Using GPAW 26.7.0 at the LDA level, I obtained the densities of states near the Fermi level for 10 crystals of space group P-6m2, as tabulated below. For the crystal structures, I relied on a prior relaxation performed with PBE+D3(BJ). Unlike the other columns, the mean atomic mass requires no calculation and is derived from the formula alone.

| crystal | mean atomic mass (u) | DOS within 0.2 eV of the Fermi level (states/eV per atom) |
|---|---|---|
| NbMnS4 | 46.01 | 0.709 |
| VSbP2Cl2 | 50.93 | 0.534 |
| TaAlS4 | 56.03 | 0.911 |
| VSbP2Br2 | 65.74 | 0.574 |
| VSbP2I2 | 81.41 | 0.579 |
| ReWS4 | 83.05 | 0.570 |
| WSnSe2S2 | 87.44 | 0.293 |
| PtMoSe4 | 101.15 | 0.530 |
| TaWSe4 | 113.45 | 0.427 |
| Hg6AsP | 163.68 | 0.468 |

In terms of density of states near the Fermi level, TaAlS4 (0.911 states/eV per atom) and WSnSe2S2 (0.293 states/eV per atom) mark the two ends of the set. As a rule, though not without exceptions, the crystals with a higher mean atomic mass are those whose density of states near the Fermi level is lower.

Compare VSbP2I2 and VSbP2Cl2. The mean atomic mass of VSbP2I2 is higher (81.41 u against 50.93 u), but its density of states near the Fermi level is higher (0.579 states/eV per atom against 0.534 states/eV per atom), contrary to the tendency. Along the series VSbP2Cl2 0.534 states/eV per atom, VSbP2Br2 0.574 states/eV per atom, VSbP2I2 0.579 states/eV per atom, the density of states near the Fermi level rises at every step.